What this table holds is the electron affinity, ionisation energy and band gap of 20 films with (11-20) faces that contain oxygen. None of it is measured: every value comes from r2SCAN calculations run in VASP. All crystal structures had been relaxed with PBE before these calculations were run.

| crystal | crystal structure | film | electron affinity (eV) | ionisation energy (eV) | band gap (eV) |
|---|---|---|---|---|---|
| Rb2O(11-20) | R-3m | 10.7 Å | 1.57 | 2.1 | 0.574 |
| La2SO2(11-20) | P-3m1 | 10.2 Å | 1.48 | 4.3 | 2.843 |
| Cs2O(11-20) | – | 8 Å, Cs at the surface | 1.06 | 1.9 | 0.841 |
| LiBiO3(11-20) | R-3c | 5.5 Å | 6.64 | 7.4 | 0.715 |
| AlAgO2(11-20) | R-3m | 8.7 Å | 3.66 | 5.4 | 1.773 |
| LiO(11-20) | P6_3/mmc | 7.9 Å | 2.40 | 4.8 | 2.442 |
| LiCoO2(11-20) | R-3m | 8.5 Å | 4.43 | 4.7 | 0.282 |
| LiTaO3(11-20) | R3c | 5.2 Å | 2.35 | 6.6 | 4.281 |
| NaLaSeO(11-20) | R3m | 8.0 Å | 1.96 | 4.8 | 2.863 |
| Al2O3(11-20) | R3m | 10.6 Å | 3.06 | 7.0 | 3.956 |
| LiAlO2(11-20) | R-3m | 4.2 Å | 2.43 | 5.5 | 3.105 |
| LaLuO3(11-20) | P3m1 | 7.5 Å | 1.02 | 4.4 | 3.350 |
| PbSbAsO6(11-20) | P312 | 7.8 Å | 4.66 | 7.6 | 2.906 |
| CsRbO(11-20) | – | 8 Å, Rb at the surface | 1.10 | 1.7 | 0.579 |
| Be3Se2O(11-20) | – | 11 Å, O at the surface | 1.62 | 5.4 | 3.759 |
| MgZnO2(11-20) | R3m | 9.8 Å | 3.45 | 5.8 | 2.320 |
| LaYO3(11-20) | P3m1 | 9.5 Å | 0.98 | 4.3 | 3.291 |
| MgZn2HgO4(11-20) | P3m1 | 8.4 Å | 4.86 | 5.9 | 1.019 |
| SrSb2O6(11-20) | P-31m | 10.7 Å | 5.03 | 7.5 | 2.447 |
| CsKO(11-20) | – | 8 Å, K at the surface | 1.10 | 1.8 | 0.659 |

The ionisation energy and the electron affinity go the same way on the whole, in that the higher the one, the larger the other, as a rule rather than without fail. The tendency does not hold for every pair. LiTaO3(11-20) has the higher ionisation energy (6.6 eV against 4.7 eV for LiCoO2(11-20)), yet its electron affinity of 2.35 eV is smaller than that of LiCoO2(11-20), at 4.43 eV. Another exception shows up when you put LaYO3(11-20) next to CsRbO(11-20). The ionisation energy of LaYO3(11-20) is higher, 4.3 eV to 1.7 eV, while its electron affinity is smaller, 0.98 eV to 1.10 eV. If you run down the column, PbSbAsO6(11-20) has the highest ionisation energy at 7.6 eV, and CsRbO(11-20) has the lowest at 1.7 eV.